Each row is one of 15 point defects in crystals that contain zirconium. The columns give change in volume per atom and density of states near the Fermi level. Every value was calculated with PBEsol, using Quantum ESPRESSO 7.5.

```
crystal    crystal structure                      defect  change in volume (%)  DOS within 0.4 eV of the Fermi level (states/eV per atom)
ZrHf2CN2                I4mm                      10% Ti                 −0.93                                                       0.25
ZrAl3                 I4/mmm  Sc-doped, cell of 32 atoms                  0.05                                                       0.26
Zr3HfN4                P-3m1                    5.56% Ti                 −0.79                                                       0.27
Zr3Ta4C7                C2/m                     14.3% P                  6.18                                                       0.30
ZrN                rock salt  Hf-doped, cell of 32 atoms                 −0.20                                                       0.31
Zr2Ti2CN3               R-3m   H-doped, cell of 32 atoms                  0.03                                                       0.32
Zr3NbN4                 Cmmm   S-doped, cell of 32 atoms                  3.00                                                       0.36
Zr5HfN6                P-6m2                     16.7% B                  3.25                                                       0.37
Zr4Al2CN               P-3m1  Ta-doped, cell of 32 atoms                 −1.20                                                       0.39
Zr2Ti3N5                R-3m                       20% P                 10.31                                                       0.44
ZrAlNi                 P-62m  Hf-doped, cell of 27 atoms                 −0.22                                                       0.56
Zr5Pb3              P6_3/mcm                       5% Hf                 −0.13                                                       0.71
ZrMo2            cubic Laves                      25% Nb                  2.33                                                       0.76
Zr2Fe                 I4/mcm  Co-doped, cell of 24 atoms                 −0.03                                                       1.08
ZrNi2            cubic Laves                      25% Ti                 −2.59                                                       1.09
```

There is no clear pattern between the change in volume per atom and the density of states near the Fermi level in this data. The change in volume per atom spans from −2.59 % for ZrNi2 with 25% Ti to 10.31 % for Zr2Ti3N5 with 20% P.